The table holds calculated minimum direct gaps. It covers 12 crystals that contain zinc. The calculations used DSH in VASP. Structures: relaxed first with r2SCAN, a separate method. Mean atomic mass comes from the chemical formula alone, not from the calculations.

| crystal | structure | mean atomic mass (u) | minimum direct gap (eV) |
|---|---|---|---|
| ZnCN2 | R-3m | 26.35 | 5.38 |
| MgZn2O3 | P3m1 | 33.84 | 4.45 |
| MgZnS2 | R3m | 38.45 | 4.39 |
| ZnGeN2 | R-3m | 41.51 | 2.61 |
| InGaZnO4 | R3m | 44.85 | 4.11 |
| ZnS | P6_3mc | 48.72 | 4.06 |
| ZnSnN2 | R-3m | 53.03 | 1.95 |
| MgZnSe2 | R3m | 61.91 | 3.34 |
| MgZnTe2 | R3m | 86.22 | 2.67 |
| ZnTe | zinc blende | 96.49 | 2.46 |
| ZnTe | P6_3mc | 96.49 | 2.59 |
| Zn2AlAgTe4 | I-42m | 97.00 | 2.30 |

There is a negative tendency. Where the mean atomic mass is higher, the minimum direct gap is mostly smaller. An exception: ZnTe (P6_3mc) has a higher mean atomic mass than ZnSnN2 (96.49 u against 53.03 u). Its minimum direct gap is larger all the same (2.59 eV against 1.95 eV). The mean minimum direct gap is 2.50 eV for the 4 crystals that contain tellurium, and 3.79 eV for the rest.